Listed below are 11 films with (0001) faces. Their surface energy and density of states near the Fermi level were calculated in FLEUR with PBE.

| crystal | crystal structure | film | surface energy (J/m²) | DOS within 0.2 eV of the Fermi level (states/eV per atom) |
|---|---|---|---|---|
| CrW4(0001) | R-3m | 13.5 Å | 3.67 | 0.70 |
| NbMo2(0001) | CdI2 type | 11.2 Å | 3.09 | 0.90 |
| NbCo3(0001) | P6_3/mmc | 4.1 Å | 2.55 | 1.95 |
| Ir(0001) | hcp | 6.7 Å | 2.20 | 1.63 |
| Zr(0001) | hcp | 10.3 Å | 1.62 | 1.57 |
| Ti3Sn(0001) | P6_3/mmc | 9.5 Å | 1.54 | 1.53 |
| ZnPd3(0001) | P6_3/mmc | 9.0 Å | 1.21 | 1.04 |
| HfSn2(0001) | P6_222 | 12.8 Å | 1.16 | 0.61 |
| Ag(0001) | hcp | 9.7 Å | 0.72 | 0.31 |
| Li5Sn2(0001) | R-3m | 19.8 Å | 0.71 | 0.36 |
| Zn(0001) | hcp | 7.4 Å | 0.29 | 0.21 |

Where surface energy is higher, density of states near the Fermi level is mostly higher as well. An exception is CrW4(0001): its surface energy is higher than that of Zr(0001) (3.67 J/m² against 1.62 J/m²), yet its density of states near the Fermi level is lower (0.70 states/eV per atom against 1.57 states/eV per atom). Surface energy is highest for CrW4(0001) (3.67 J/m²) and lowest for Zn(0001) (0.29 J/m²).